## Table of volume per atom and density for crystals of two elements

Using the unnamed code and PBE, we calculated the volume per atom and density for 12 crystals of two elements, and the table shows the results. The mean atomic mass is not a calculated result. It follows directly from each crystal's formula.

| crystal | structure | volume per atom (Å³) | density (g/cm³) | mean atomic mass (u) |
|---|---|---|---|---|
| ZnH2 | CdI2 type | 11.62 | 3.2 | 22.5 |
| Ga2Sb | Cmcm | 24.84 | 5.8 | 87.1 |
| Sb2Se5 | I4/mmm | 34.94 | 4.3 | 91.2 |
| Nb2C3 | P6/mmm | 15.34 | 4.8 | 44.4 |
| Mo3H | Pmmm | 15.98 | 7.5 | 72.2 |
| TiTe2 | Pnnm | 26.94 | 6.2 | 101.0 |
| SiBr | CsCl type | 21.84 | 4.1 | 54.0 |
| Pb2C | antifluorite | 24.01 | 9.8 | 142.1 |
| Ge2N | CdI2 type | 15.41 | 5.7 | 53.1 |
| GeSn | CsCl type | 23.47 | 6.8 | 95.7 |
| HgTe | NiAs type | 29.47 | 9.2 | 164.1 |
| MgSe | zinc blende | 26.93 | 3.2 | 51.6 |

Here density and mean atomic mass go hand in hand. Where the density is higher, the mean atomic mass is usually higher too. Compare Nb2C3 with SiBr. Nb2C3 has a higher density, 4.8 g/cm³ against 4.1 g/cm³, and still its mean atomic mass, at 44.4 u, is lower than that of SiBr, at 54.0 u. Why is SiBr less dense than Nb2C3 when its atoms are heavier? The larger volume per atom, 21.84 Å³ against 15.34 Å³, explains it. Density is simply mean atomic mass divided by volume per atom, and here the volume wins.